The table below holds the distance to the site's neighbours and change in volume per atom of 15 point defects in crystals that contain cobalt, obtained from PET-MAD-S 1.6 calculations performed in UPET.

```
crystal    crystal structure                      defect  mean distance to neighbours (Å)  change in volume (%)
Al3Co             Cu3Au type  Pb-doped, cell of 32 atoms                           2.8007                  3.47
CoPtSi2               Pmn2_1  Ag-doped, cell of 32 atoms                           2.6134                  0.57
CoNi4Si10             I4/mmm                      10% As                           2.5878                  2.89
TiCo6W                P4/mmm  Zr-doped, cell of 32 atoms                           2.5775                  1.45
CoSi                   P2_13  Ge-doped, cell of 32 atoms                           2.5452                  0.82
TaCo6Mo               P4/mmm   W-doped, cell of 32 atoms                           2.5154                 -0.49
TiCoSi                 P-62m                    16.7% As                           2.4595                  0.97
CoNiSi4               P4/mmm  Pt-doped, cell of 24 atoms                           2.4442                  3.24
ZrCo2Si2              I4/mmm  Sb-doped, cell of 25 atoms                           2.4376                  3.20
MnCo2              CdI2 type  Cr-doped, cell of 27 atoms                           2.4317                  0.28
AlCo               CsCl type  Ge-doped, cell of 32 atoms                           2.4261                  0.22
Co2NiSi6               P-3m1                    16.7% As                           2.3538                  3.53
ThCoSi3                 I4mm  As-doped, cell of 25 atoms                           2.3159                  1.48
Co2CuS4               spinel                     6.25% P                           2.2430                 -0.17
CoPtO2                  R-3m  As-doped, cell of 28 atoms                           1.8870                  2.07
```

Among these crystals, the distance to the site's neighbours of Pb-doped Al3Co is largest, at 2.8007 Å. That of As-doped CoPtO2 is smallest, at 1.8870 Å. The distance to the site's neighbours and the change in volume per atom show no clear relation in this table. The distance to the site's neighbours of Sb-doped ZrCo2Si2, 2.4376 Å, is close to that of Ge-doped AlCo, 2.4261 Å. Their changes in volume per atom, 3.20 % and 0.22 %, are not.